# Point defects in crystals that contain oxygen, gap between filled and empty levels and substitution energy

This table lists the gap between filled and empty levels and substitution energy of 15 point defects in crystals that contain oxygen, which I calculated with PBEsol in the unnamed plane-wave code.

```
crystal    crystal structure                      defect  gap between filled and empty levels (eV)  substitution energy (eV)
PbO2                    Pa-3  Ge-doped, cell of 48 atoms                                      0.00                      -1.8
Bi2SeO2               I4/mmm  Ta-doped, cell of 25 atoms                                      0.91                      -1.8
MgZn7O8                 Amm2  Ga-doped, cell of 32 atoms                                      0.00                      -0.4
Na4SeSO8                F222  Cl-doped, cell of 28 atoms                                      0.50                       1.6
Al2PbO4                 Ama2  Si-doped, cell of 42 atoms                                      0.00                       1.6
CaTiGeO5                C2/c   V-doped, cell of 32 atoms                                      0.33                       2.3
ScTaPb2O6               Amm2  Cu-doped, cell of 40 atoms                                      0.79                       2.9
NbInO4                  P2/c  Cd-doped, cell of 24 atoms                                      0.00                       3.1
Ac2BrClO2               P4mm  Se-doped, cell of 24 atoms                                      0.03                       3.1
BiVO4               I4_1/amd   S-doped, cell of 36 atoms                                      2.26                       3.2
Ba2LaTaO6                R-3  Se-doped, cell of 30 atoms                                      2.47                       3.5
YGaO3                   Pnma  Cd-doped, cell of 40 atoms                                      0.00                       4.4
ZrO2                  Pca2_1   N-doped, cell of 24 atoms                                      0.78                       5.3
Si2N2O                Cmc2_1   H-doped, cell of 60 atoms                                      0.73                       6.6
SiO2                P4_2/mnm  Zn-doped, cell of 24 atoms                                      0.00                       7.8
```

In this table I see no clear relation between the substitution energy and the gap between filled and empty levels.

For the defects, the charge is zero and the reference for exchanged atoms is the pure elements.